Results for crystals that contain oxygen: volume per atom and density

For 17 crystals that contain oxygen, the volume per atom and density were calculated with LDA using ABINIT, and the results are given below. The mean atomic mass was not a result of the calculations. It followed directly from the formula.

```
crystal,structure,volume per atom (Å³),density (g/cm³),mean atomic mass (u)
FeO,CsCl type,8.68,6.87,36
Al2O3,R-3,8.73,3.88,20
TiO,WC type,9.16,5.79,32
MnO2,P-3m1,10.01,4.81,29
CuO,P4_2/mmc,10.29,6.42,40
HfO2,P4_2/nmc,10.50,11.10,70
ZrO2,Pca2_1,10.95,6.23,41
ZnO,wurtzite,11.30,5.98,41
SnO2,rutile,11.82,7.06,50
SnO2,R-3m,12.08,6.91,50
PbO2,fluorite,12.27,10.79,80
In2O3,R-3c,12.35,7.47,56
BaTiO3,P4mm,12.38,6.26,47
BaTiO3,Amm2,12.41,6.24,47
CdO,rock salt,12.47,8.55,64
BiClO,P4/nmm,17.70,8.14,87
BiO,R3m,20.28,9.21,112
```

- The largest volume per atom was found for BiO, at 20.28 Å³. The smallest volume per atom belonged to FeO, at 8.68 Å³.
- A higher mean atomic mass generally went together with a larger volume per atom.
- HfO2 was an exception when compared with BaTiO3 (P4mm). Its mean atomic mass was higher, 70 u against 47 u, and yet its volume per atom was smaller, 10.50 Å³ against 12.38 Å³.